# Crystals of space group P-6m2: maximum zone-centre phonon frequency without LO shift, elastic constant C44, elastic constant C11 and bulk modulus

Using GPAW and PBEsol, the maximum zone-centre phonon frequency without LO shift, elastic constant C44, elastic constant C11 and bulk modulus were calculated for 14 crystals of space group P-6m2. The results are tabulated below.

| crystal | max. phonon at Γ, no LO shift (cm⁻¹) | C44 (GPa) | C11 (GPa) | bulk modulus (GPa) |
|---|---|---|---|---|
| TiMoSi2 | 426.7 | 142 | 231.71 | 174 |
| NiRu2Mo | 249.4 | 113 | 441.41 | 284 |
| Ti4AlCdC2 | 662.3 | 58 | 299.46 | 137 |
| LuZrHf2 | 150.3 | 48 | 164.47 | 91 |
| Ge3C | 798.7 | 44 | 127.28 | 89 |
| VRuGe | 297.1 | 44 | 392.49 | 222 |
| Ge3Sn | 276.4 | 31 | 109.89 | 60 |
| Ca2Y2As2C | 414.3 | 29 | 94.79 | 62 |
| KPb2PCl2 | 234.1 | 19 | 48.50 | 34 |
| Mg2BrCl3 | 346.7 | 14 | 39.21 | 36 |
| KSr2AsI2 | 176.3 | 14 | 41.36 | 24 |
| KSnPBr2 | 339.5 | 10 | 37.29 | 28 |
| Na6BiSb | 195.1 | 8 | 41.12 | 19 |
| Ga3InC3 | 671.7 | 7 | 230.95 | 130 |

Among the crystals listed, TiMoSi2 has the highest elastic constant C44, at 142 GPa, while Ga3InC3 has the lowest, at 7 GPa. There is a general tendency for the bulk modulus to increase along with the elastic constant C44, with some departures from it. A case that does not fit is the comparison of KPb2PCl2 (elastic constant C44 19 GPa, bulk modulus 34 GPa) with Ga3InC3 (elastic constant C44 7 GPa, bulk modulus 130 GPa), where the higher elastic constant C44 is accompanied by a lower bulk modulus. Calculations of this kind do not show whether all of these crystals can be made, and some of them exist only on paper.